Using GPAW with PBE, the band gap, lattice parameter a and density were computed for 8 crystals of space group Cmmm that contain oxygen. The table below summarises the results. The mean atomic mass was determined from the chemical formula and not from the calculations.

| crystal | mean atomic mass (u) | band gap (eV) | a (Å) | density (g/cm³) |
|---|---|---|---|---|
| Ru3PbO8 | 53.2 | 0.000 | 6.55 | 7.584 |
| WMoO4 | 57.3 | 0.000 | 7.01 | 8.509 |
| VWO4 | 49.8 | 0.000 | 6.65 | 7.598 |
| MoPbO4 | 61.2 | 0.244 | 7.53 | 6.832 |
| SiSn3O8 | 42.7 | 1.108 | 6.60 | 6.275 |
| Ba3ZrSn2O9 | 59.0 | 1.867 | 5.92 | 6.655 |
| ZrSnO4 | 45.7 | 2.111 | 6.86 | 5.934 |
| Ba3Zr2SnO9 | 57.1 | 3.612 | 5.94 | 6.374 |

On the whole, where the band gap was larger, the density was lower. This tendency did not hold for Ba3ZrSn2O9 and SiSn3O8. Although Ba3ZrSn2O9 had the larger band gap (1.867 eV against 1.108 eV), its density of 6.655 g/cm³ was higher than the 6.275 g/cm³ of SiSn3O8. A mean band gap of 2.530 eV was found for the 3 crystals that contain zirconium, against 0.270 eV for the rest.

It is known that PBE tends to give band gaps below the measured values.